### Table of band gap and surface energy relative to the bulk and H2 for films with (11-20) faces that contain tin

This page collects the band gap and surface energy relative to the bulk and H2 of 8 films with (11-20) faces that contain tin, as calculated with r2SCAN in the unnamed code.

| crystal | crystal structure | film | band gap (eV) | surface energy against bulk and H2 (J/m²) |
|---|---|---|---|---|
| Si3Sn(11-20) | R3m | 8.1 Å, H-capped | 1.373 | 0.107 |
| Si2GeSn(11-20) | P3m1 | 4.1 Å, H-capped | 3.081 | 0.207 |
| Si2Ge3Sn(11-20) | P3m1 | 6.1 Å, H-capped | 1.706 | 0.208 |
| SiGe3Sn2(11-20) | P3m1 | 4.2 Å, H-capped | 2.033 | 0.289 |
| GeSn(11-20) | P3m1 | 8.6 Å, H-capped | 0.759 | 0.300 |
| Ge3Sn(11-20) | P3m1 | 4.2 Å, H-capped | 2.827 | 0.320 |
| Ge2Sn(11-20) | P3m1 | 8.5 Å, H-capped | 0.996 | 0.349 |
| GeSn3(11-20) | P3m1 | 4.5 Å, H-capped | 2.530 | 0.410 |

The surface energy relative to the bulk and H2 ranges from 0.107 J/m² for Si3Sn(11-20) up to 0.410 J/m² for GeSn3(11-20). There is no clear trend linking the surface energy relative to the bulk and H2 to the band gap in this set. Si2GeSn(11-20) and Si2Ge3Sn(11-20) have almost the same surface energy relative to the bulk and H2 (0.207 J/m² and 0.208 J/m²), but their band gap differs clearly: 3.081 eV against 1.706 eV.